Crystals that contain tantalum: electron–phonon coupling constant and density

The table below lists the electron–phonon coupling constant and density of 8 crystals that contain tantalum, calculated with PBEsol in the unnamed code.

| crystal | electron–phonon coupling λ | density (g/cm³) |
|---|---|---|
| HfTaNbC3 (Imm2) | 0.58 | 11.9 |
| TaWMo (I4mm) | 0.17 | 15.8 |
| Ta2NbCN2 (Amm2) | 0.31 | 12.0 |
| TaMo3 (Fm-3m) | 0.33 | 12.3 |
| TaSi2 (Cmcm) | 0.71 | 8.9 |
| Ta3CN2 (Amm2) | 0.32 | 14.1 |
| TaW2 (CdI2 type) | 0.19 | 18.7 |
| TiTa3C4 (Pm-3m) | 0.61 | 12.4 |

For electron–phonon coupling constant, the extremes are TaSi2 with 0.71 and TaWMo with 0.17. There is a tendency for the density to be lower where the electron–phonon coupling constant is larger. For TiTa3C4 and Ta2NbCN2, the tendency is reversed. Although TiTa3C4 has the larger electron–phonon coupling constant (0.61 against 0.31), its density of 12.4 g/cm³ is higher than that of Ta2NbCN2, 12.0 g/cm³.